Crystals that contain zinc compared by minimum direct gap, volume per atom and formation energy

The table below lists the minimum direct gap, volume per atom and formation energy of 11 crystals that contain zinc, as calculated with rev-vdW-DF2 in VASP. The column for mean atomic mass is included for comparison. It is fixed by the formula rather than obtained from the calculations.

| crystal | structure | minimum direct gap (eV) | mean atomic mass (u) | volume per atom (Å³) | formation energy (eV/atom) |
|---|---|---|---|---|---|
| ZnO | zinc blende | 0.655 | 41 | 12.116 | -1.578 |
| Zn3CS | R32 | 1.423 | 48 | 15.996 | 0.073 |
| ZnCu2GeS4 | I-42m | 0.278 | 49 | 18.870 | -0.547 |
| HfZnGe2O5 | P3m1 | 0.214 | 52 | 15.060 | -1.890 |
| ZnGe2Sn3O6 | P4mm | 1.294 | 55 | 16.534 | -1.301 |
| Zn3SnS4 | Pm | 2.141 | 55 | 24.114 | -0.648 |
| ZnSn3O4 | P4mm | 1.690 | 61 | 17.680 | -1.360 |
| ZnSe | P4/nmm | 1.530 | 72 | 22.485 | -0.510 |
| Zn2GeSe3 | P3m1 | 1.212 | 73 | 25.703 | -0.420 |
| ZnPbSe2 | R3m | 1.021 | 108 | 27.372 | -0.509 |
| ZnPb4Se4S | I4mm | 0.726 | 124 | 27.173 | -0.512 |

Looking down the column for volume per atom, we find the largest value for ZnPbSe2 (27.372 Å³) and the smallest for ZnO (12.116 Å³). On the whole, the mean atomic mass is higher where the volume per atom is larger, though the tendency is not without exceptions. Not every pair fits, however. For ZnCu2GeS4 and ZnGe2Sn3O6 the volume per atom is 18.870 Å³ and 16.534 Å³, and the mean atomic mass is 49 u and 55 u, so the larger volume per atom here goes with the lower mean atomic mass.

The calculations leave open whether each of these crystals can be made, and some of them have so far existed only on paper.